Below you will find 11 yttrium-doped crystals. Their distance to the site's neighbours and change in volume per atom were computed with MACE-MPA-0 in MACE.

| crystal | crystal structure | defect | mean distance to neighbours (Å) | change in volume (%) |
|---|---|---|---|---|
| WO3 | P4/nmm | Y-doped, cell of 32 atoms | 2.1645 | 5.76 |
| ZrHfO4 | P2_1/m | Y-doped, cell of 24 atoms | 2.3155 | 3.48 |
| Zr2HfTiO8 | I-42m | Y-doped, cell of 24 atoms | 2.2876 | 2.89 |
| Sc3Al2N5 | C2/m | Y-doped, cell of 30 atoms | 2.3055 | 2.03 |
| Ru | hcp | Y-doped, cell of 36 atoms | 2.8014 | 1.91 |
| HfC | rock salt | Y-doped, cell of 32 atoms | 2.4118 | 1.66 |
| HfO2 | P4_2/nmc | Y-doped, +0.75% biaxial strain in the (001) plane, cell of 24 atoms | 2.2745 | 1.40 |
| Hf3Ge2 | P4/mbm | Y-doped, cell of 30 atoms | 2.8375 | 1.37 |
| InSb | zinc blende | Y-doped, cell of 32 atoms | 2.9514 | 1.12 |
| SrSiO3 | cubic perovskite | Y-doped, cell of 40 atoms | 2.5457 | -0.63 |
| Ba5Ta4O15 | P-3m1 | Y-doped, cell of 24 atoms | 2.8032 | -1.86 |

- On the whole, a larger distance to the site's neighbours goes with a smaller change in volume per atom in this table. Expect some exceptions.
- The tendency does not hold for Y-doped ZrHfO4 and Y-doped HfO2. The distance to the site's neighbours of Y-doped ZrHfO4 is 2.3155 Å and that of Y-doped HfO2 is 2.2745 Å, but the change in volume per atom of Y-doped ZrHfO4 (3.48 %) is larger than that of Y-doped HfO2 (1.40 %).
- Y-doped Hf3Ge2 is also an exception when compared with Y-doped SrSiO3. Its distance to the site's neighbours is larger, 2.8375 Å compared with 2.5457 Å, while its change in volume per atom is larger, 1.37 % compared with -0.63 %.
- Y-doped Ru and Y-doped Ba5Ta4O15 have nearly the same distance to the site's neighbours (2.8014 Å and 2.8032 Å), but their change in volume per atom differs clearly: 1.91 % against -1.86 %.